Below are the minimum direct gaps of 7 crystals of space group Cm. These were computed, not measured. We used PBE+D3 as run in GPAW 26.7.0. We did not relax the structures here. That had been done earlier with PBEsol. The mean atomic mass in the table followed directly from each formula.

```
crystal      mean atomic mass (u)  minimum direct gap (eV)
Al4AsP3                        34                      1.7
AlGaInP3                       51                      1.7
Ga4AsP3                        56                      1.5
InAlN2                         42                      1.2
Mg2ZnHgSe4                     79                      1.1
Al5In2Sb5P2                    74                      0.5
In4AsP3                        78                      0.4
```

Down one group of the periodic table, the minimum direct gap went down step by step: Al4AsP3 1.7 eV, Ga4AsP3 1.5 eV, In4AsP3 0.4 eV. Mean atomic mass and minimum direct gap tended to move in opposite directions. A higher mean atomic mass usually came with a smaller minimum direct gap.

Compare AlGaInP3 with InAlN2. The mean atomic mass of AlGaInP3 was 51 u, that of InAlN2 was 42 u. The minimum direct gap came to 1.7 eV and 1.2 eV. So the minimum direct gap of AlGaInP3 was larger, against the tendency. Compare Mg2ZnHgSe4 with In4AsP3. Their mean atomic mass values were close, 79 u and 78 u. Their minimum direct gap values, 1.1 eV and 0.4 eV, were clearly apart.